For each of 11 crystals of space group Pmmn that contain oxygen, the band gap and density were calculated using r2SCAN as implemented in VASP, and the results are collected in the following table.

```
crystal    band gap (eV)  density (g/cm³)
LiMnO2               1.5            4.283
MgHgO2               0.0            8.608
HfGeO4               1.8            8.261
MgCu2O3              0.0            5.561
ZrSnO4               2.6            6.642
SiGeSn2O8            2.5            6.245
MgSnO2               2.0            4.998
Li5AlO4              5.9            2.282
LiV2O5               0.4            3.412
MgCdO2               1.7            6.195
ZnSnO2               1.1            6.307
```

The density and the band gap do not appear to be correlated in any obvious way for these crystals.